Point defects in crystals that contain titanium: calculated outward shift of the neighbours and maximum shift of a host atom

The entries of the following table give the outward shift of the neighbours and maximum shift of a host atom of 9 point defects in crystals that contain titanium, as computed with PBE in the unnamed plane-wave code.

```
crystal     crystal structure                                                defect  mean outward shift of neighbours (Å)  max. shift of a host atom (Å)
TiPdGe                  P-62m  Ge vacancy (next to 3 Pd and 6 Ti), cell of 26 atoms                                 -0.06                           0.63
Mg2ZrTiS6                  R3            Mg vacancy (site 2 of 2), cell of 39 atoms                                  0.07                           0.17
Ba3Ti2TaO9              P-3m1   O vacancy (next to 1 Ta and 1 Ti), cell of 29 atoms                                  0.12                           0.13
ZrHfTiN3                 Imm2                   Ti-on-Hf antisite, cell of 30 atoms                                 -0.02                           0.08
TiReSi                  P-62m                          Ti vacancy, cell of 26 atoms                                 -0.04                           0.15
Ti9WGe6                  Amm2            Ti vacancy (site 1 of 4), cell of 31 atoms                                 -0.06                           0.18
TiSe                     Pnma                          Ti vacancy, cell of 31 atoms                                  0.01                           0.16
Ti2CdPb                I4/mmm                          Pb vacancy, cell of 31 atoms                                 -0.07                           0.21
Ti2IrMoSi4                 Pm                   Ir-on-Mo antisite, cell of 32 atoms                                 -0.05                           0.20
```

Among all entries, the largest maximum shift of a host atom is found for the Ge vacancy in TiPdGe and the smallest maximum shift of a host atom for the Ti-on-Hf antisite in ZrHfTiN3, with values of 0.63 Å and 0.08 Å respectively. On the whole, the maximum shift of a host atom runs against the outward shift of the neighbours, with crystals of larger outward shift of the neighbours mostly showing a smaller maximum shift of a host atom. A counterexample is provided by the Mg vacancy in Mg2ZrTiS6, whose outward shift of the neighbours of 0.07 Å is larger than the -0.02 Å of the Ti-on-Hf antisite in ZrHfTiN3, while its maximum shift of a host atom of 0.17 Å is larger than that of the Ti-on-Hf antisite in ZrHfTiN3, which is 0.08 Å.